This table holds calculated minimum direct gap and formation energy for 17 crystals of space group R-3m. I ran the calculations in CP2K at the PBE level. Unlike the other columns, the mean atomic mass comes from the formula, not from the calculations.

```
crystal     minimum direct gap (eV)  mean atomic mass (u)  formation energy (eV/atom)
LaTaO4                        3.019                  64.0                       -3.04
BaCaCl2F2                     3.163                  47.7                       -2.93
BaPbCl2F2                     3.463                  75.6                       -2.30
Sc4AlN5                       1.317                  27.7                       -1.81
Sc5Al2N7                      1.315                  26.9                       -1.74
Sc4InN5                       1.415                  36.5                       -1.52
Ba2IN                         1.147                 103.9                       -1.09
ScAl6InN8                     2.235                  27.1                       -1.07
Na2Li2SeO                     1.099                  25.8                       -1.04
BaPb3Se2S2                    0.882                 122.6                       -0.90
PtPbBr6                       1.138                 110.2                       -0.65
NaSbS2                        1.166                  52.2                       -0.65
Pb5Se4S                       0.446                 138.4                       -0.57
RbNbN2                        1.236                  51.6                       -0.56
CdPb3Se4                      0.416                 131.2                       -0.55
RhAgO2                        0.617                  60.7                       -0.53
Pb5TeS4                       0.546                 129.2                       -0.51
```

The minimum direct gap of BaPbCl2F2, 3.463 eV, is the largest in the table, and that of CdPb3Se4, 0.416 eV, is the smallest. Crystals with a larger minimum direct gap mostly have a lower formation energy. I note RbNbN2 and Na2Li2SeO as one departure from the rule. The minimum direct gap of RbNbN2 (1.236 eV) is larger than that of Na2Li2SeO (1.099 eV), and still its formation energy, -0.56 eV/atom, is higher than -1.04 eV/atom. Averaged over the 4 crystals that contain selenium, the minimum direct gap is 0.711 eV. For the rest it is 1.675 eV.